## Crystals of space group I-4m2: longitudinal speed of sound, elastic constant C33 and Young's modulus

Calculated with PET-MAD-S 1.6+D3(BJ) in UPET, the longitudinal speed of sound, elastic constant C33 and Young's modulus of 13 crystals of space group I-4m2 are summarized in the following table.

| crystal | longitudinal speed of sound (km/s) | C33 (GPa) | Young's modulus (GPa) |
|---|---|---|---|
| Al5As3P2 | 6.38 | 112.54 | 108.31 |
| Lu2ScInN4 | 6.24 | 345.10 | 332.93 |
| Zn7Se2S5 | 5.07 | 99.56 | 85.90 |
| In3As2P | 4.20 | 81.83 | 67.11 |
| Zn3Te2S | 4.19 | 78.36 | 72.68 |
| Mg3Te2Se | 4.04 | 52.22 | 39.66 |
| MgScSe2I | 4.02 | 98.79 | 41.17 |
| Zn3Te2Se | 3.96 | 75.22 | 68.43 |
| In5SbAs4 | 3.89 | 74.66 | 61.37 |
| Ga3In2Sb5 | 3.75 | 69.43 | 62.34 |
| Cd3Hg2SeS4 | 3.54 | 66.84 | 36.90 |
| Al2InBi3 | 3.36 | 62.74 | 57.41 |
| Hg7Se2S5 | 3.02 | 61.64 | 32.21 |

There is a clear tendency for the Young's modulus to be higher in crystals whose elastic constant C33 is higher. Exceptions do occur. MgScSe2I has a higher elastic constant C33 than Zn3Te2Se (98.79 GPa against 75.22 GPa), yet its Young's modulus is lower (41.17 GPa against 68.43 GPa). Of all entries, Lu2ScInN4 has the highest Young's modulus (332.93 GPa) and Hg7Se2S5 the lowest (32.21 GPa).